# Results for crystals of space group I-4: lattice parameter a and effective hole mass

The table below lists the lattice parameter a and effective hole mass of 6 crystals of space group I-4, calculated with HISS in the unnamed code.

```
crystal      a (Å)  hole mass (mₑ)
MgBePb2As4    5.85             0.1
MgBeGe2As4    5.61             0.2
LiGa2AgSe4    5.94             0.5
CdCuAgGeTe4   6.27             0.2
MgBeSi2As4    5.55             0.3
MgCuAgSiSe4   5.75             0.5
```

Among the crystals in the table, 3 contain beryllium. Their mean effective hole mass is 0.2 mₑ, compared with 0.4 mₑ for all others. No clear connection between the lattice parameter a and the effective hole mass can be seen in this table.